The table below gives the energy above the bulk, layer spacing and band gap of 7 sheets that contain molybdenum, calculated with vdW-DF-cx in SIESTA.

\begin{tabular}{lrrrr}
\hline
crystal & form & energy above the bulk (J/m²) & layer spacing (Å) & band gap (eV) \\
\hline
ZrMo2O8 & 2 layers & 0.516 & 5.774 & 3.01 \\
VWMoS6 & 2 layers & 0.533 & 5.907 & 0.00 \\
WMoS4 & 2 layers & 0.458 & 6.110 & 1.25 \\
NbMoSe4 & 2 layers & 0.468 & 6.347 & 0.00 \\
MoTeSe & 3 layers & 0.420 & 6.767 & 0.51 \\
MoTe2 & 3 layers & 0.402 & 7.026 & 0.84 \\
MoO3 & 2 layers & 0.365 & 7.085 & 1.50 \\
\hline
\end{tabular}

At 7.085 Å, the layer spacing of MoO3 is the largest in the table. That of ZrMo2O8, at 5.774 Å, is the smallest. The layer spacing and the energy above the bulk tend to move in opposite directions: crystals with a larger layer spacing mostly show a lower energy above the bulk. An exception can be seen in VWMoS6, whose layer spacing (5.907 Å) is larger than that of ZrMo2O8 (5.774 Å), while its energy above the bulk (0.533 J/m²) is higher than that of ZrMo2O8 (0.516 J/m²).